The 14 boron-doped crystals in the table below are compared by their distance to the site's neighbours and substitution energy, which were computed with UPET 0.3.1 at the PET-OMAD-S level.

```
crystal      crystal structure                                                             defect  mean distance to neighbours (Å)  substitution energy (eV)
Si3Ge2Sn2C3               P3m1                                          B-doped, cell of 30 atoms                           1.9340                      -0.2
WC                     WC type  B-doped, −3% biaxial strain in the (0001) plane, cell of 36 atoms                           2.1932                       0.3
Si4GeC3                  P-4m2                                          B-doped, cell of 32 atoms                           1.9459                       0.3
CaN2                    I4/mmm                                          B-doped, cell of 24 atoms                           1.3078                       0.5
Si4Ge3                    Imm2                                          B-doped, cell of 28 atoms                           2.0763                       0.5
ZrTaC2                    R-3m                                          B-doped, cell of 28 atoms                           2.3002                       0.6
Si4Ge5Sn                   R3m                                          B-doped, cell of 30 atoms                           2.1378                       0.8
Cu2HgSiTe4               I-42m                                          B-doped, cell of 32 atoms                           2.3029                       0.9
ZrTiCN                     R3m                                          B-doped, cell of 28 atoms                           2.2511                       1.1
HfTi2CN2                I4/mmm                                          B-doped, cell of 30 atoms                           2.2157                       1.3
Hf6C5                     C2/m                                          B-doped, cell of 33 atoms                           2.3309                       1.3
Si5SnC6                   P3m1                                          B-doped, cell of 36 atoms                           1.7512                       2.0
SiC                     P6_3mc                                          B-doped, cell of 32 atoms                           1.9283                       2.0
Ti2AlN                P6_3/mmc                                          B-doped, cell of 32 atoms                           2.1160                       3.5
```

The substitution energy ranges from -0.2 eV for B-doped Si3Ge2Sn2C3, which has the lowest substitution energy, up to 3.5 eV for B-doped Ti2AlN, which has the highest substitution energy. In this table, the substitution energy and the distance to the site's neighbours do not seem to be related in any clear way. A mean substitution energy of 2.0 eV is found for the 3 crystals that contain titanium, against 0.8 eV for all the others.

Here the defects are neutral, with energies calculated for the exchange of atoms with the pure elements.